## Computed density, effective electron mass and effective hole mass for crystals of space group Fmm2

We used VASP 6.6.1 with PBEsol to calculate the density, effective electron mass and effective hole mass of 8 crystals of space group Fmm2. The table shows the values.

```
crystal,density (g/cm³),electron mass (mₑ),hole mass (mₑ)
Hf3SnO8,9.8,0.68,1.44
Rb2Ti2Ag2PN3,4.5,0.50,0.96
Ca12BiSb3P2O3,3.8,0.23,0.28
Ca12Bi2Sb3PO3,4.3,0.22,0.24
Al3InSb2P2,4.0,0.16,0.18
Zn2Cd2Se3S,5.3,0.08,0.20
Al2In2As3P,4.5,0.07,0.14
Al4In4Sb7As,5.0,0.04,0.08
```

- Of all entries, Hf3SnO8 has the highest density (9.8 g/cm³). Ca12BiSb3P2O3 has the lowest (3.8 g/cm³).
- The density shows no clear trend with the effective hole mass.
- For the 5 crystals that contain phosphorus, the mean density is 4.2 g/cm³, against 6.7 g/cm³ for the rest.